### Sheets that contain chromium: maximum atomic spin moment and mean nearest-neighbour distance

The maximum atomic spin moment and mean nearest-neighbour distance of 7 sheets that contain chromium were calculated with PBE+D3(BJ) in GPAW 26.7.0, and the results are collected in the following table.

```
crystal                       form  max. spin moment of an atom (μB)  mean nearest-neighbour distance (Å)
CrI2                      4 layers                             3.440                               2.7427
CrMoGe2Te6            single layer                             2.874                               2.6035
CrWGe2Te6                 2 layers                             2.833                               2.6049
CrSiTe3                   2 layers                             2.825                               2.5197
Cr2SiGeTe6                2 layers                             2.824                               2.5540
CrGeTe3                   2 layers                             2.816                               2.5911
Cr2SeS2     turned 180°, S over Cr                             2.150                               2.2479
```

With 2.7427 Å, CrI2 has the largest mean nearest-neighbour distance of all entries, whereas the mean nearest-neighbour distance of Cr2SeS2, 2.2479 Å, is the smallest. Maximum atomic spin moment and mean nearest-neighbour distance are positively correlated in this set: crystals whose maximum atomic spin moment is larger mostly have a larger mean nearest-neighbour distance. This does not apply to every pair. CrSiTe3 has a larger maximum atomic spin moment than CrGeTe3 (2.825 μB and 2.816 μB) and nevertheless a smaller mean nearest-neighbour distance (2.5197 Å and 2.5911 Å).